The table below lists the work function and density of states near the Fermi level of 17 films with (100) faces. I calculate all values with PBE in PySCF 2.15.1. For the structures, I rely on relaxations done with PBEsol before the present calculations.

```
crystal          crystal structure                    film  work function (eV)  DOS within 0.2 eV of the Fermi level (states/eV per atom)
Ag3Sb(100)                    Pmmn                  12.0 Å                 4.5                                                       0.26
Cu3Sn(100)                    Pmmn                   6.4 Å                 4.7                                                       0.37
Pt2Si(100)                  I4/mmm                   5.9 Å                 5.1                                                       0.38
Pt2SiGe(100)                Pmn2_1                   5.5 Å                 4.7                                                       0.44
InSb(100)                        –  8 Å, Sb at the surface                 4.4                                                       0.46
WMoSi4(100)                   C2/m                   7.8 Å                 4.6                                                       0.52
WMo5(100)                     P2/m                  10.9 Å                 3.5                                                       0.59
TaNbAsP(100)                  Imm2                   8.4 Å                 4.8                                                       0.60
Pd4S(100)                  P-42_1c                   7.7 Å                 4.7                                                       0.63
TiSi(100)                        –  7 Å, Ti at the surface                 3.9                                                       0.67
Tl2SnPbTe4(100)                  –  7 Å, Tl at the surface                 4.3                                                       0.71
LaRu2Si2(100)               I4/mmm                   8.4 Å                 4.3                                                       0.74
HfMoSi(100)                   Pnma                   6.9 Å                 3.0                                                       0.81
LiZr(100)                   P4/nmm                   4.5 Å                 3.3                                                       1.06
TaMo(100)                     Cmmm                   8.0 Å                 3.9                                                       1.09
TaW(100)                      Cmmm                   9.6 Å                 4.0                                                       1.23
WMo(100)                      Cmmm                   7.9 Å                 4.0                                                       1.29
```

Pt2Si(100) has the largest work function in the table, 5.1 eV, and HfMoSi(100) the smallest, 3.0 eV. Crystals with a higher density of states near the Fermi level mostly have a smaller work function, though not without exception. Compare TaNbAsP(100) with Ag3Sb(100). The density of states near the Fermi level is 0.60 states/eV per atom for TaNbAsP(100) and 0.26 states/eV per atom for Ag3Sb(100). The work function is 4.8 eV and 4.5 eV. So TaNbAsP(100) has the higher density of states near the Fermi level and yet the larger work function. LaRu2Si2(100) and WMo5(100) break the trend too: LaRu2Si2(100) has the higher density of states near the Fermi level (0.74 states/eV per atom against 0.59 states/eV per atom), yet its work function of 4.3 eV is larger than the 3.5 eV of WMo5(100). Averaged over the crystals that contain molybdenum, 5 in all, the work function is 3.8 eV. For the rest it is 4.4 eV.